The table lists 8 point defects in crystals that contain silicon. For each, it gives the defect formation energy, maximum shift of a host atom, maximum gap near the Fermi level and outward shift of the neighbours. All values were calculated with PBE in VASP 6.6.1.

| crystal | crystal structure | defect | defect formation energy (eV) | max. shift of a host atom (Å) | max. gap near the Fermi level (eV) | mean outward shift of neighbours (Å) |
|---|---|---|---|---|---|---|
| Si3Ge3N8 | R3 | Si-on-Ge antisite, cell of 28 atoms | −2.5 | 0.10 | 2.8 | −0.09 |
| Ti5SiN8 | I-4 | Si-on-Ti antisite (site 1 of 2), cell of 28 atoms | 0.7 | 0.15 | 1.2 | −0.15 |
| SiO2 | P6_322 | O vacancy (site 2 of 2), cell of 35 atoms | 1.0 | 0.36 | 5.3 | −0.36 |
| TiSiO4 | Cmmm | Si-on-Ti antisite, −2% biaxial strain in the (001) plane, cell of 24 atoms | 1.4 | 0.14 | 1.3 | −0.11 |
| SiGe2SnO8 | Cmm2 | O vacancy (next to 1 Ge, 1 O, 1 Si and 1 Sn), cell of 23 atoms | 3.5 | 0.77 | 1.9 | −0.21 |
| Si2GeN4 | Imma | N vacancy (next to 2 Ge and 2 Si), cell of 27 atoms | 3.6 | 0.15 | 0.9 | 0.00 |
| SiC | R3m | Si vacancy (site 5 of 5), cell of 39 atoms | 6.2 | 0.32 | 0.5 | 0.26 |
| SiSn3O8 | C2/m | Sn vacancy (site 2 of 2), cell of 35 atoms | 10.1 | 0.23 | 1.3 | 0.12 |

A larger outward shift of the neighbours mostly goes with a smaller maximum gap near the Fermi level. The link is not strict. An exception is the Si-on-Ge antisite in Si3Ge3N8 compared with the Si-on-Ti antisite in Ti5SiN8. Its outward shift of the neighbours is larger: −0.09 Å versus −0.15 Å. Its maximum gap near the Fermi level is larger: 2.8 eV versus 1.2 eV. The O vacancy in SiO2 has the largest maximum gap near the Fermi level in the table, at 5.3 eV. The Si vacancy in SiC has the smallest, at 0.5 eV.

All defects here carry no charge. Atoms are exchanged with the pure elements.